This table lists the density, mean nearest-neighbour distance and formation energy of 16 crystals that contain carbon, calculated with PBE in VASP. Unlike the other columns, the mean atomic mass is simply worked out from each formula.

```
crystal            mean atomic mass (u)  density (g/cm³)  mean nearest-neighbour distance (Å)  formation energy (eV/atom)
HfTa2C3 (C2/m)                    96.07           13.751                                 2.25                      −0.802
Ta4VC5 (R-3m)                     83.48           12.812                                 2.20                      −0.595
Hf8Al2C3N3 (P3m1)                 97.50           11.412                                 2.35                      −1.181
LaRe2SiC (Cmcm)                  110.29           11.044                                 2.25                      −0.429
GeSnPb8C6 (F-43m)                120.06            8.533                                 2.44                       1.324
PbC3 (P-4m2)                      60.81            8.215                                 1.87                       1.597
Ge4Pb7C3 (R3m)                   126.93            7.787                                 2.52                       0.895
ZrNbCN (R3m)                      52.54            7.408                                 2.25                      −1.125
Ti4TaC5 (R-3m)                    43.25            6.896                                 2.18                      −0.868
Nb2V3C5 (I4/mmm)                  39.87            6.599                                 2.10                      −0.479
Nb2CN (P3m1)                      52.96            6.418                                 2.03                      −0.387
Si4GeSnPbC5 (Pm)                  47.58            5.541                                 1.97                       0.392
Ti3VC2N2 (R-3m)                   30.82            5.345                                 2.11                      −1.233
Si4Ge3SnC2 (Cm)                   47.30            4.510                                 2.10                       0.285
Si4GeC3 (P-43m)                   27.63            3.569                                 2.00                       0.205
Si4SnC (Cm)                       40.51            3.363                                 2.14                       0.381
```

HfTa2C3 comes out on top for density with 13.751 g/cm³, while Si4SnC sits at the bottom with 3.363 g/cm³. In most cases, the crystals with a higher density also show a higher mean atomic mass.

Ta4VC5 and Ge4Pb7C3 go against the trend. With 12.812 g/cm³ against 7.787 g/cm³, Ta4VC5 has the higher density, yet its mean atomic mass of 83.48 u is lower than the 126.93 u of Ge4Pb7C3. The volume per atom explains why Ge4Pb7C3 is less dense than Ta4VC5 despite its heavier atoms: 27.1 Å³ for Ge4Pb7C3 against 10.8 Å³ for Ta4VC5. With density equal to mean atomic mass over volume per atom, the extra room wins out over the higher mass. For the 3 crystals that contain tantalum, the mean density comes to 11.153 g/cm³. The remaining crystals average 6.903 g/cm³.